The band gap, ionisation energy and electron affinity of films that contain magnesium

In this section we turn to 7 films that contain magnesium, whose band gap, ionisation energy and electron affinity were calculated with WC using SIESTA and are set out in the table below. All structures had first been relaxed with r2SCAN, and the present calculations were carried out on these relaxed structures.

\begin{tabular}{lrrrrr}
\hline
crystal & crystal structure & film & band gap (eV) & ionisation energy (eV) & electron affinity (eV) \\
\hline
MgZnO2(010) & Pmc2\_1 & 11.2 Å & 1.87 & 5.0 & 3.16 \\
MgZn4Te5(11-20) & R3m & 8.7 Å & 2.13 & 5.4 & 3.25 \\
Mg2SnS3(10-10) & P-3m1 & 6.6 Å & 2.15 & 5.7 & 3.56 \\
MgTi2O5(001) & Cmcm & 10.0 Å & 2.22 & 5.9 & 3.71 \\
MgHgTe2(11-20) & R3m & 6.9 Å & 1.56 & 5.3 & 3.73 \\
Mg4ZnO5(100) & C2/m & 17.2 Å & 0.31 & 4.1 & 3.76 \\
MgCd2S3(100) & Pmn2\_1 & 8.2 Å & 2.30 & 6.2 & 3.89 \\
\hline
\end{tabular}

Of the crystals listed, MgCd2S3(100) has the largest band gap, 2.30 eV, and Mg4ZnO5(100) the smallest, at 0.31 eV. The ionisation energy and the band gap tend to go together: where the ionisation energy is higher, the band gap is mostly larger as well. A departure from this tendency is seen for MgHgTe2(11-20) and MgZnO2(010). Of the two, MgHgTe2(11-20) has the higher ionisation energy, 5.3 eV compared with 5.0 eV, whereas its band gap, 1.56 eV, is smaller than the 1.87 eV of MgZnO2(010). A mean band gap of 1.44 eV is found for the 3 crystals that contain zinc, and of 2.06 eV for the rest.